We report calculated formation energy and band gap for 12 crystals that contain thallium. Calculations used PBE in GPAW 26.7.0. The mean atomic mass column is obtained from composition alone, not from the calculations.

<table>
<tr><th>crystal</th><th>mean atomic mass (u)</th><th>formation energy (eV/atom)</th><th>band gap (eV)</th></tr>
<tr><td>Tl3S3N (R3m)</td><td>103.3</td><td>0.103</td><td>0.270</td></tr>
<tr><td>GaTlFe2Co4 (R-3m)</td><td>77.7</td><td>0.068</td><td>0.000</td></tr>
<tr><td>NaTl (P4/mmm)</td><td>113.7</td><td>-0.082</td><td>0.000</td></tr>
<tr><td>TlAgTeS (P1)</td><td>118.0</td><td>-0.129</td><td>0.000</td></tr>
<tr><td>Li2AlTl (Heusler)</td><td>61.3</td><td>-0.133</td><td>0.000</td></tr>
<tr><td>AlTlAsP (P3m1)</td><td>84.3</td><td>-0.137</td><td>0.000</td></tr>
<tr><td>AlTlAsP (R3m)</td><td>84.3</td><td>-0.144</td><td>0.000</td></tr>
<tr><td>MnTl2CoI6 (P-3m1)</td><td>128.4</td><td>-0.450</td><td>0.000</td></tr>
<tr><td>ZnTl2I4 (P2_1)</td><td>140.2</td><td>-0.767</td><td>2.935</td></tr>
<tr><td>Ba2TlCuO5 (P4/mmm)</td><td>69.2</td><td>-1.470</td><td>0.000</td></tr>
<tr><td>LaMnTlMoO6 (F-43m)</td><td>59.0</td><td>-1.947</td><td>0.000</td></tr>
<tr><td>TlBiF4 (P-42_1m)</td><td>81.6</td><td>-2.193</td><td>3.652</td></tr>
</table>

The formation energy of Tl3S3N, 0.103 eV/atom, is the maximum of the set. The minimum, -2.193 eV/atom, belongs to TlBiF4. The data give no consistent trend linking formation energy to band gap.

As is usual for PBE, the calculated band gaps are expected to fall below measured ones.